For 15 crystals that contain bismuth, the band gaps have been calculated with LDA, using GPAW. The results are collected in the table below. Before the present calculations, PBEsol had been used to relax the crystal structures. The column for mean atomic mass requires no calculation, since it is determined by the formula.

| crystal | band gap (eV) | mean atomic mass (u) |
|---|---|---|
| Cd3BiAs2P (P-6m2) | 0.000 | 103.9 |
| AuBiTe2 (P3m1) | 0.000 | 165.3 |
| BaMgBiCl (P4/nmm) | 0.000 | 101.5 |
| Cs2CuBiBr6 (P4/mmm) | 0.000 | 101.8 |
| CuBi2 (I4/mcm) | 0.000 | 160.5 |
| PdBi (NiAs type) | 0.000 | 157.7 |
| LiBiSe3 (R-3c) | 0.000 | 90.6 |
| Ge4Bi3SbSe10 (Pm) | 0.173 | 101.6 |
| GePbBi2Te5 (P1) | 0.290 | 148.4 |
| NbBiO4 (P-4m2) | 0.551 | 61.0 |
| Ag2Bi2TeSCl4 (Amm2) | 1.293 | 93.5 |
| Ba2BiSbO6 (C2/m) | 1.701 | 70.1 |
| AlBiO3 (R-3c) | 2.451 | 56.8 |
| NaTi2BiO6 (C2/m) | 2.674 | 42.4 |
| BiPO4 (Cmcm) | 3.689 | 50.7 |

For the 5 entries that contain oxygen, the mean band gap amounts to 2.213 eV, as against 0.176 eV for the remainder. Crystals with a higher mean atomic mass tend to have a smaller band gap, although the relation is not strict. GePbBi2Te5 and LiBiSe3 form an exception: the higher mean atomic mass belongs to GePbBi2Te5 (148.4 u, compared with 90.6 u), whereas its band gap (0.290 eV) is larger than that of LiBiSe3 (0.000 eV).